What follows is a table of 11 films that contain copper. The surface energy and mean nearest-neighbour distance given for each were calculated in UPET with PET-OMat-S.

```
crystal,crystal structure,film,surface energy (J/m²),mean nearest-neighbour distance (Å)
CoCu2Ag(110),P4/mmm,5.7 Å,1.4,2.51
CoNiCu(100),Imm2,3.7 Å,2.2,2.36
Co2Ni3Cu2(11-20),R3m,6.2 Å,2.2,2.40
TiAl3CuPt(010),Amm2,5.5 Å,1.7,2.61
YCu(110),CsCl type,7.3 Å,1.0,2.91
CuAuSb(010),Pmm2,10.5 Å,0.6,2.69
Cu2Pd5(100),C2/m,10.9 Å,1.5,2.62
Al2CoCu(110),P4/mmm,8.1 Å,1.5,2.46
Cu5Pt(10-10),P-3m1,9.0 Å,1.6,2.51
CrFeNiCu(110),P4mm,6.9 Å,2.2,2.45
ZnCu(110),CsCl type,8.4 Å,1.1,2.57
```

The largest mean nearest-neighbour distance in the table belongs to YCu(110) (2.91 Å), the smallest to CoNiCu(100) (2.36 Å). A higher surface energy mostly goes together with a smaller mean nearest-neighbour distance in this table, although some crystals depart from this. The tendency does not hold for TiAl3CuPt(010) and CoCu2Ag(110). Here the crystal with the higher surface energy, TiAl3CuPt(010) (1.7 J/m² against 1.4 J/m²), has the larger mean nearest-neighbour distance: 2.61 Å against 2.51 Å.